My calculations with PBEsol in GPAW gave the minimum direct gap, surface energy and ionisation energy of the 15 films that contain silicon shown in the table.

```
crystal,crystal structure,film,minimum direct gap (eV),surface energy (J/m²),ionisation energy (eV)
SiO2(100),C222_1,4.3 Å,5.5,0.54,8.38
SiS2(110),I-42d,7.6 Å,2.3,0.70,6.70
BaTlSiH(11-20),P3m1,11.3 Å,0.7,0.72,3.76
Sr2Ca2SiGe(100),Pmn2_1,9.8 Å,0.3,0.78,2.90
Mg6SiGe2(001),Immm,13.5 Å,0.4,0.85,3.91
Si2GeC(100),Pmn2_1,6.5 Å,0.6,0.88,4.96
SrAl2Si2(11-20),P-3m1,8.4 Å,0.8,0.88,3.67
ZrSiGe2O8(100),Cmmm,9.3 Å,1.0,1.02,6.93
Si5C(100),Imm2,3.5 Å,1.3,1.12,5.21
Hf3SiO8(100),Cmmm,9.9 Å,1.8,1.34,6.44
Si6Ge3C(010),Cm,7.5 Å,0.3,1.36,4.75
Si3GeC2(100),Imm2,7.8 Å,0.2,1.64,5.16
MgSiN2(010),Pna2_1,16.2 Å,3.3,2.11,5.54
TiSiC2(11-20),P6_3mc,8.1 Å,0.6,2.16,4.33
TiSi3C4(11-20),P3m1,7.8 Å,0.8,2.46,4.89
```

The minimum direct gap and the surface energy do not seem to be related in any clear way here.